Calculations with r2SCAN+D3(BJ) in the unnamed code supply the distance to the site's neighbours, change in volume per atom and substitution energy of the 8 point defects in crystals that contain sulfur gathered in the following table.

| crystal | crystal structure | defect | mean distance to neighbours (Å) | change in volume (%) | substitution energy (eV) |
|---|---|---|---|---|---|
| Mo3TeSeS4 | Cm | I-doped, cell of 45 atoms | 2.7232 | 2.6 | 2.41 |
| TiS3 | P2_1/m | P-doped, cell of 32 atoms | 2.5756 | -0.3 | 2.40 |
| SnS2 | P6_3mc | Cd-doped, cell of 54 atoms | 2.6169 | -0.4 | 2.21 |
| W2Mo2TeS7 | P3m1 | P-doped, cell of 36 atoms | 2.4109 | -0.6 | 1.77 |
| ZnHg3Se2S2 | Pmm2 | As-doped, cell of 32 atoms | 2.4933 | -0.4 | 1.49 |
| W4Se7S | Pm | P-doped, cell of 24 atoms | 2.3958 | -1.1 | 1.29 |
| Y2CS | R-3m | Si-doped, cell of 28 atoms | 2.7267 | 3.2 | 0.84 |
| ZnAg2SiS4 | Pc | Se-doped, cell of 32 atoms | 2.5022 | 0.9 | 0.46 |

Between P-doped W4Se7S and Si-doped Y2CS lies the full spread in change in volume per atom, from -1.1 % to 3.2 %. In general, a larger change in volume per atom goes together with a larger distance to the site's neighbours, though not in every case. One exception is Se-doped ZnAg2SiS4: its change in volume per atom is larger than that of Cd-doped SnS2 (0.9 % against -0.4 %), yet its distance to the site's neighbours, 2.5022 Å, is smaller than that of Cd-doped SnS2, 2.6169 Å.